# Table of densities of states near the Fermi level for crystals that contain tantalum

Calculations with PBE, carried out in Quantum ESPRESSO 7.5, gave the densities of states near the Fermi level of 11 crystals that contain tantalum shown in the table. These calculations were performed on structures previously relaxed with PBEsol. The mean atomic mass in the table was obtained from the chemical formula and was not a result of the calculations.

```
crystal           mean atomic mass (u)  DOS within 0.2 eV of the Fermi level (states/eV per atom)
HfTa (Cmmm)                     179.72                                                       1.60
Ta2Co (I4/mcm)                  140.28                                                       0.83
Ta2N (I4_1/amd)                 125.30                                                       0.39
TaVRu2 (P4/mmm)                 108.51                                                       0.96
ZrTaW2Si4 (Pm)                   94.02                                                       0.62
ZrTa3Si4 (Pmm2)                  93.30                                                       0.45
Ta4NbC5 (P-6m2)                  87.68                                                       0.79
Ta2VC3 (I4/mmm)                  74.81                                                       0.39
TaNbWSi6 (Fmm2)                  69.58                                                       0.26
Ta2Nb2VN5 (Imm2)                 66.87                                                       0.43
TaNb4N5 (P-6m2)                  62.26                                                       0.10
```

- Among these crystals, the density of states near the Fermi level reached its maximum of 1.60 states/eV per atom for HfTa and its minimum of 0.10 states/eV per atom for TaNb4N5.
- Crystals with a higher density of states near the Fermi level generally had a higher mean atomic mass, although the trend was not strict.
- For Ta4NbC5 and Ta2N, the relation was reversed: Ta4NbC5 had the higher density of states near the Fermi level (0.79 states/eV per atom, compared with 0.39 states/eV per atom), yet its mean atomic mass (87.68 u) was lower than that of Ta2N (125.30 u).
- The mean density of states near the Fermi level was 0.31 states/eV per atom among the 3 crystals that contain nitrogen and 0.74 states/eV per atom among those that did not.